Listed here are 13 crystals that contain aluminium with their elastic constant C11, volume per atom and elastic constant C44. I obtained every value from PET-OMAD-S calculations run in UPET.

```
crystal	structure	C11 (GPa)	volume per atom (Å³)	C44 (GPa)
Al5Hg	P-6m2	79.22	17.533	6
BaAl2	P4/nmm	71.06	28.015	22
ZrAl3	Cu3Au type	154.49	16.880	70
Al5Ag3	P4/mmm	145.20	16.250	12
AlInO3	P6_3/mmc	296.77	10.935	112
AlGaRu2	P4/mmm	299.11	13.245	118
LiAl3	Cu3Au type	113.86	15.992	43
TiTaAl5Mo	P4/mmm	182.90	15.631	87
AlRh2Mo	P4/mmm	416.96	13.691	159
Al2Pd	antifluorite	170.66	17.026	51
Al3Cu	I4/mmm	130.08	14.757	22
AlAg	I4_1/amd	142.37	16.121	14
ScAl2InN4	R3m	427.28	10.078	110
```

The elastic constant C11 is highest for ScAl2InN4 and lowest for BaAl2. Crystals with a higher elastic constant C44 mostly have a higher elastic constant C11 as well. LiAl3 and Al5Ag3 go against this: LiAl3 has the higher elastic constant C44 of the two (43 GPa against 12 GPa), yet its elastic constant C11 is lower (113.86 GPa against 145.20 GPa).